# Crystals that contain barium: calculated band gaps

For 12 crystals that contain barium, the following table gives the band gaps. These values come from calculations with PBE+rVV10L, carried out in VASP. It should be kept in mind that the geometries come from a prior relaxation with PBE. While the other values are calculated, the mean atomic mass simply follows from the chemical formula of each crystal.

```
crystal        structure  band gap (eV)  mean atomic mass (u)
BaAu4S6             R-3m          0.000                 101.6
Ba2NbInO6         P4/mmm          0.278                  57.8
BaSrH4            P4/mmm          0.583                  38.2
Ba2SrTi3O9        P4/mmm          1.738                  43.3
Ba2ZrPbO6          Fm-3m          1.979                  66.9
Ba2SrHfTi2O9        Cmmm          2.095                  52.0
Ba2SrTi2SnO9        Cmmm          2.298                  48.0
Ba2ZrTiO6           Pmm2          2.324                  51.0
Ba4ZrHfTi2O12       Amm2          2.357                  55.3
Ba2SrHf3O9        P4/mmm          3.564                  69.4
BaSrHf2O6           Pmm2          3.599                  67.8
BaClF             P4/nmm          5.360                  63.9
```

The two ends of the table in band gap are BaClF, with 5.360 eV, and BaAu4S6, with 0.000 eV, the former having the largest band gap and the latter the smallest band gap. In this table, the band gap and the mean atomic mass show no clear relation to each other.